Calculated minimum direct gap and electron affinity for films with (11-20) faces

Calculated minimum direct gap and electron affinity of 7 films with (11-20) faces (rSCAN, VASP). Structures were relaxed beforehand with r2SCAN.

| crystal | crystal structure | film | minimum direct gap (eV) | electron affinity (eV) |
|---|---|---|---|---|
| HgCdTe2(11-20) | P3m1 | 4.6 Å | 2.2 | 3.464 |
| NaBiS2(11-20) | R-3m | 16.3 Å | 1.9 | 3.149 |
| Mg3Se2S(11-20) | P3m1 | 6.2 Å | 3.2 | 3.007 |
| NaYS2(11-20) | R-3m | 5.9 Å | 2.0 | 2.765 |
| AlBN2(11-20) | R3m | 5.7 Å | 3.3 | 2.450 |
| Ca2BrN(11-20) | R-3m | 5.5 Å | 0.9 | 2.194 |
| ScAlN2(11-20) | R3m | 6.6 Å | 2.3 | 2.183 |

Across the table, minimum direct gap and electron affinity vary without a clear relation. The minimum direct gap ranges from 0.9 eV for Ca2BrN(11-20) to 3.3 eV for AlBN2(11-20).